Please find below the effective hole mass, static permittivity and shear modulus of 10 crystals that contain oxygen, which I calculated with PBE in VASP 6.6.1.

| crystal | hole mass (mₑ) | static relative permittivity | shear modulus (GPa) |
|---|---|---|---|
| Si2CO6 (C2) | 2.7 | 6 | 65.33 |
| Li2NbBiO6 (R3) | 2.2 | 23 | 19.83 |
| HfO2 (rutile) | 2.0 | 28 | 103.67 |
| ZrHfCd2O6 (R3) | 1.6 | 23 | 39.53 |
| ScAlO3 (R3c) | 1.1 | 16 | 97.78 |
| BeO (wurtzite) | 1.0 | 7 | 153.69 |
| MgO (wurtzite) | 1.0 | 6 | 47.96 |
| ZnAl4CdO8 (F-43m) | 0.9 | 10 | 79.04 |
| Si2As2O (Cmc2_1) | 0.8 | 11 | 28.83 |
| AlAuO2 (R-3m) | 0.5 | 13 | 72.23 |

Across these crystals, the shear modulus and the effective hole mass vary without any clear relation to each other. The highest shear modulus belongs to BeO (153.69 GPa), and the lowest shear modulus to Li2NbBiO6 (19.83 GPa).

Calculations of this kind do not show whether all of these crystals can actually be made, and some of them exist only on paper.